### Computed band gaps, crystals that contain oxygen

VASP 6.6.1 was used with PBE+D3(BJ) to calculate the band gaps of the 9 crystals that contain oxygen tabulated below. The mean atomic mass is not a calculated result. It follows directly from the chemical formula.

\begin{tabular}{lrrr}
\hline
crystal & structure & mean atomic mass (u) & band gap (eV) \\
\hline
H4C2O & P2\_1/c & 6.3 & 5.5 \\
SiO2 & Fddd & 20.0 & 5.7 \\
SiO2 & C2/m & 20.0 & 6.1 \\
P2C2O & P-3m1 & 20.4 & 0.0 \\
CoO & wurtzite & 37.5 & 0.1 \\
CoO & R3m & 37.5 & 0.1 \\
BaZrO3 & cubic perovskite & 55.3 & 3.2 \\
Sn3O4 & Pmmm & 60.0 & 0.0 \\
Ta3Au2AsO13 & Cm & 64.2 & 0.0 \\
\hline
\end{tabular}

Sorting the table by band gap shows that the mean atomic mass is mostly lower where the band gap is larger, though not in every case. One counter-example is BaZrO3, whose band gap of 3.2 eV is larger than the 0.0 eV of P2C2O. Even so, its mean atomic mass is higher, at 55.3 u compared with 20.4 u.